Below are the minimum direct gap and density of 13 crystals that contain hydrogen, each obtained from an r2SCAN calculation in VASP 6.6.1.

| crystal | structure | minimum direct gap (eV) | density (g/cm³) |
|---|---|---|---|
| GePbH2O4 | I-42d | 4.53 | 6.161 |
| RbKH2 | P4/mmm | 3.25 | 2.106 |
| KHO | R3m | 4.18 | 2.115 |
| K6ZnCdH10 | I-42m | 4.11 | 2.170 |
| LiHF2 | R-3m | 9.45 | 2.334 |
| CdH2 | rutile | 2.27 | 5.433 |
| MgHCl | P6_3/mmc | 3.73 | 1.718 |
| CsP2H5O8 | P-1 | 6.39 | 2.814 |
| Na2AsPH8O10 | Pm | 5.07 | 2.463 |
| YHSe | P-6m2 | 2.35 | 5.609 |
| MgH2 | Pa-3 | 3.91 | 1.607 |
| Na5H7Se4O18 | P-1 | 4.25 | 3.042 |
| Na4H3F | P4/mmm | 5.38 | 1.799 |

No clear relation between the minimum direct gap and the density is seen in this table. Range of the density: from 1.607 g/cm³ for MgH2 to 6.161 g/cm³ for GePbH2O4.